Values of density and mean nearest-neighbour distance are given for 19 crystals of space group Cmmm that contain germanium. All were obtained from PET-OMat-S calculations performed with UPET 0.3.1.

| crystal | density (g/cm³) | mean nearest-neighbour distance (Å) |
|---|---|---|
| CaMgScGe2 | 3.905 | 2.757 |
| CaGe2 | 4.343 | 2.708 |
| Ti3GeO8 | 4.544 | 1.940 |
| Ti4Si3Ge | 4.803 | 2.629 |
| TiGeO4 | 4.975 | 1.930 |
| VGeO4 | 5.170 | 1.923 |
| ZrGeO4 | 5.501 | 1.963 |
| Ge3PbSe8 | 5.551 | 2.593 |
| Ge3SnSe4 | 5.649 | 2.847 |
| Ge3SnO8 | 6.146 | 1.926 |
| GeSnO4 | 6.328 | 1.953 |
| FeSiGe | 6.425 | 2.459 |
| TiNbGe2 | 7.086 | 2.632 |
| Co3Si2Ge | 7.432 | 2.403 |
| ZrHf2GeO8 | 7.456 | 2.006 |
| HfGeO4 | 7.744 | 1.958 |
| VWSi2Ge2 | 8.489 | 2.619 |
| NbWSi2Ge2 | 8.775 | 2.698 |
| TiTaGe2 | 9.305 | 2.622 |

The mean nearest-neighbour distance ranges from 1.923 Å for VGeO4 to 2.847 Å for Ge3SnSe4. No clear relation between the mean nearest-neighbour distance and the density is apparent in the table. Ti4Si3Ge and VWSi2Ge2 have nearly the same mean nearest-neighbour distance (2.629 Å and 2.619 Å) but clearly different values of density (4.803 g/cm³ and 8.489 g/cm³). Moving one element down its group gives the series TiGeO4 1.930 Å, ZrGeO4 1.963 Å, HfGeO4 1.958 Å, along which the mean nearest-neighbour distance shows no consistent direction.